For 7 crystals of space group P-6m2, the density of states near the Fermi level and maximum atomic spin moment were calculated with MS2 in GPAW 26.7.0. The results follow. All structures had been relaxed with PBE+D3(BJ) before these calculations. The column of mean atomic mass derives from composition alone.

```json
[
  {"crystal": "ReWTe2Se2", "mean atomic mass (u)": 130.53, "DOS within 0.2 eV of the Fermi level (states/eV per atom)": 0.4, "max. spin moment of an atom (μB)": 0.00},
  {"crystal": "NbVS4", "mean atomic mass (u)": 45.35, "DOS within 0.2 eV of the Fermi level (states/eV per atom)": 0.4, "max. spin moment of an atom (μB)": 0.90},
  {"crystal": "MoSbF", "mean atomic mass (u)": 78.90, "DOS within 0.2 eV of the Fermi level (states/eV per atom)": 0.7, "max. spin moment of an atom (μB)": 0.43},
  {"crystal": "ReTeSe", "mean atomic mass (u)": 130.93, "DOS within 0.2 eV of the Fermi level (states/eV per atom)": 0.9, "max. spin moment of an atom (μB)": 0.35},
  {"crystal": "MoPF", "mean atomic mass (u)": 48.64, "DOS within 0.2 eV of the Fermi level (states/eV per atom)": 0.6, "max. spin moment of an atom (μB)": 0.00},
  {"crystal": "MoAsF", "mean atomic mass (u)": 63.29, "DOS within 0.2 eV of the Fermi level (states/eV per atom)": 0.6, "max. spin moment of an atom (μB)": 0.00},
  {"crystal": "ReWSe4", "mean atomic mass (u)": 114.32, "DOS within 0.2 eV of the Fermi level (states/eV per atom)": 0.6, "max. spin moment of an atom (μB)": 0.10}
]
```

Knowing the maximum atomic spin moment of a crystal in this table says little about its density of states near the Fermi level.